**Films with (110) faces: computed ionisation energy, minimum direct gap and electron affinity**

HSE06@PBE calculations with GPAW were performed for 9 films with (110) faces, and the resulting ionisation energy, minimum direct gap and electron affinity are given in the table. The crystal structures had been relaxed beforehand with LDA.

| crystal | crystal structure | film | ionisation energy (eV) | minimum direct gap (eV) | electron affinity (eV) |
|---|---|---|---|---|---|
| RbKNa2H4(110) | – | 10 Å, Rb at the surface | 3.83 | 3.5 | 0.601 |
| AgInTe2(110) | I-42d | 9.0 Å | 5.52 | 1.8 | 3.721 |
| InP(110) | – | 12 Å, P at the surface | 5.56 | 1.8 | 3.771 |
| ZnTe(110) | zinc blende | 6.4 Å | 5.62 | 2.8 | 3.522 |
| AlAgTe2(110) | I-42d | 6.6 Å | 5.86 | 1.2 | 4.664 |
| MgCd3O4(110) | – | 14 Å, Mg at the surface | 6.23 | 1.5 | 4.755 |
| CsCl(110) | CsCl type | 14.0 Å | 6.45 | 5.7 | 0.715 |
| Mg3Cd2O5(110) | – | 8 Å, Cd at the surface | 6.47 | 2.4 | 4.105 |
| MgO(110) | zinc blende | 11.2 Å | 6.86 | 4.8 | 2.257 |

The upper end of the minimum direct gap range is occupied by CsCl(110) (5.7 eV) and the lower end by AlAgTe2(110) (1.2 eV). As a general tendency, crystals whose electron affinity is larger have a smaller minimum direct gap.

This tendency is not followed by Mg3Cd2O5(110) and AgInTe2(110). Although the electron affinity of Mg3Cd2O5(110) is larger (4.105 eV against 3.721 eV), its minimum direct gap of 2.4 eV is larger than the 1.8 eV of AgInTe2(110). The 3 crystals that contain tellurium show a mean minimum direct gap of 1.9 eV, compared with 3.3 eV for the remaining ones.